Crystals with the rock-salt structure: bulk modulus, Debye temperature, Poisson's ratio and shear modulus

PBE calculations in SIESTA supplied the bulk modulus, Debye temperature, Poisson's ratio and shear modulus of the 18 crystals with the rock-salt structure in the following table.

```
crystal,bulk modulus (GPa),elastic Debye temperature (K),Poisson's ratio,shear modulus (GPa)
KH,14.2,315,0.20,10.74
CsF,25.8,176,0.30,11.67
KF,31.1,336,0.25,18.39
SrSe,42.1,261,0.23,27.39
PbSe,46.6,199,0.25,27.52
PbS,50.5,220,0.26,29.15
SnTe,45.6,226,0.23,29.80
SnS,52.9,279,0.26,30.36
YBi,56.8,208,0.27,31.16
YSb,61.8,261,0.26,35.21
LaS,81.7,305,0.29,40.56
MgSe,62.3,392,0.21,43.84
YP,88.2,434,0.22,61.04
TiAs,114.2,415,0.27,61.14
CaO,109.8,664,0.21,78.47
GaN,195.8,689,0.21,142.33
HfC,241.1,539,0.20,184.62
AlN,250.6,1191,0.15,223.79
```

The bulk modulus and the shear modulus broadly go together: crystals whose bulk modulus is higher mostly have a higher shear modulus. PbSe and SnTe do not fit the pattern. With 46.6 GPa, PbSe has a higher bulk modulus than SnTe with 45.6 GPa, yet the shear modulus of PbSe (27.52 GPa) is lower than that of SnTe (29.80 GPa). Of the crystals in the table, AlN has the highest bulk modulus, at 250.6 GPa, and KH the lowest, at 14.2 GPa.